# Crystals that contain germanium: densities of states near the Fermi level

The table holds calculated densities of states near the Fermi level for 7 crystals that contain germanium. The method was PW91, and the program was Quantum ESPRESSO. Before these calculations, the structures had been relaxed with PBEsol. The mean atomic mass is not a calculated result. It follows from the formula.

```
crystal    structure  mean atomic mass (u)  DOS within 0.2 eV of the Fermi level (states/eV per atom)
Ge2SnPb          R3m                   118                                                        0.1
SiGe6Sn3         R3m                    82                                                        0.0
SiGe2Sn          R3m                    73                                                        0.1
Si2Ge2SnC       Imm2                    55                                                        0.2
Ni2SiGe       Pmn2_1                    55                                                        0.3
MgGeAsP          R3m                    51                                                        0.3
Ti2SiGe         C2/m                    49                                                        0.5
```

As a rule, the mean atomic mass is lower in the crystals whose density of states near the Fermi level is higher. The rule is not strict. Ge2SnPb has a higher density of states near the Fermi level than SiGe6Sn3 (0.1 states/eV per atom against 0.0 states/eV per atom). Yet its mean atomic mass is higher: 118 u against 82 u.